The following table gives calculated values of distance to the site's neighbours and change in volume per atom for 13 point defects in crystals that contain cadmium. All calculations used r2SCAN and were run in the unnamed code.

```
crystal     crystal structure                      defect  mean distance to neighbours (Å)  change in volume (%)
ZnCdTe2                  P3m1                    11.1% In                            2.895                  1.01
ZnCd3O4                 P-43m  Ga-doped, cell of 32 atoms                            1.871                  0.02
Cd8Au5                  I-43m  Ga-doped, cell of 26 atoms                            3.104                  0.94
GaCd2AgTe4              I-42m  Al-doped, cell of 32 atoms                            2.636                  0.02
ZnCd5SeS5                P3m1  Cu-doped, cell of 48 atoms                            2.330                 -1.61
CdHg3Te4                 Pmm2  Li-doped, cell of 32 atoms                            2.740                 -1.52
Cd3Hg2S5                  R3m                      20% Bi                            2.908                  7.26
CdO                 rock salt  Ga-doped, cell of 32 atoms                            2.073                 -1.01
CdSe                rock salt  In-doped, cell of 54 atoms                            2.798                  0.19
Cd6SeS5                  P3m1  As-doped, cell of 48 atoms                            2.597                 -0.09
ZnCdO2                   P3m1  In-doped, cell of 48 atoms                            2.077                  0.31
Mg4CdTe4Se               R-3m                      25% Sb                            3.107                  4.54
CdTe              zinc blende                    6.25% Nb                            2.783                  0.36
```

At one end of the change in volume per atom range stands Cd3Hg2S5 with 20% Bi with 7.26 %. At the other end stands Cu-doped ZnCd5SeS5 with -1.61 %. The distance to the site's neighbours and the change in volume per atom tend to rise together: where the distance to the site's neighbours is larger, the change in volume per atom is usually larger too. The trend does not hold for every pair. Li-doped CdHg3Te4 has the larger distance to the site's neighbours (2.740 Å against 2.077 Å), yet its change in volume per atom is smaller than that of In-doped ZnCdO2 (-1.52 % against 0.31 %). Although the distance to the site's neighbours of ZnCdTe2 with 11.1% In (2.895 Å) nearly equals that of Cd3Hg2S5 with 20% Bi (2.908 Å), the change in volume per atom differs clearly, 1.01 % for ZnCdTe2 with 11.1% In and 7.26 % for Cd3Hg2S5 with 20% Bi.